### Volume per atom and Fermi velocity of crystals of space group Cmmm

Below are calculated values of the volume per atom and Fermi velocity for 15 crystals of space group Cmmm, obtained with PBEsol in VASP 6.6.1. Unlike the other columns, the mean atomic mass comes straight from the chemical formula and was not calculated.

| crystal | volume per atom (Å³) | mean atomic mass (u) | mean Fermi velocity (×10⁵ m/s) |
|---|---|---|---|
| In3Pb | 26.81 | 137.9 | 11.1 |
| NbSi | 15.42 | 60.5 | 7.1 |
| NbRe | 15.94 | 139.6 | 7.1 |
| TaNbMo2 | 16.32 | 116.4 | 6.3 |
| VRe3 | 14.21 | 152.4 | 5.3 |
| NbRu | 15.41 | 97.0 | 4.5 |
| HfTa | 19.19 | 179.7 | 4.2 |
| TiW | 15.64 | 115.9 | 4.1 |
| AuPt3 | 15.45 | 195.6 | 3.9 |
| VAl | 13.85 | 39.0 | 3.7 |
| PdPt3 | 14.86 | 172.9 | 3.3 |
| CoRh3 | 13.21 | 91.9 | 3.1 |
| Ti2AlCu | 14.76 | 46.6 | 3.0 |
| Co2NiRu | 11.18 | 69.4 | 2.9 |
| InCo2Ni | 12.65 | 72.8 | 1.9 |

As a rule, though not in every case, the crystals with a higher Fermi velocity are also those with a larger volume per atom. NbSi and HfTa go against this tendency: with a Fermi velocity of 7.1 ×10⁵ m/s, NbSi exceeds HfTa (4.2 ×10⁵ m/s) in this respect, yet its volume per atom, 15.42 Å³, is smaller than that of HfTa, 19.19 Å³. A further case is VRe3 compared with AuPt3: the Fermi velocity of VRe3 is higher (5.3 ×10⁵ m/s against 3.9 ×10⁵ m/s), and still its volume per atom of 14.21 Å³ is smaller than the 15.45 Å³ found for AuPt3. The 3 crystals that contain cobalt have a mean Fermi velocity of 2.6 ×10⁵ m/s, compared with 5.3 ×10⁵ m/s for the others.